**Table of elastic constant C13, lattice parameter a and Debye temperature for crystals of space group R-3m that contain tellurium**

This log entry collects the elastic constant C13, lattice parameter a and Debye temperature of 7 crystals of space group R-3m that contain tellurium, calculated at the PBEsol level in VASP.

```
crystal   C13 (GPa)   a (Å)  elastic Debye temperature (K)
KLaTe2         17.7  4.6457                         177.30
KYTe2          18.8  4.4202                         202.00
Pb2TeS         40.2  4.3632                         203.09
KScTe2         20.4  4.2381                         220.57
LiYTe2         20.8  4.2757                         223.87
Sn2TeS         40.9  4.2648                         247.89
Ge3SnTe4       39.1  4.2372                         269.48
```

Crystals with a larger lattice parameter a tend to have a lower Debye temperature, though not in every case. An exception is LiYTe2 against KScTe2. Its lattice parameter a is larger (4.2757 Å against 4.2381 Å), yet its Debye temperature is higher (223.87 K against 220.57 K). For KScTe2 220.57 K, KYTe2 202.00 K, KLaTe2 177.30 K, where only one element changes down a group, the Debye temperature falls steadily.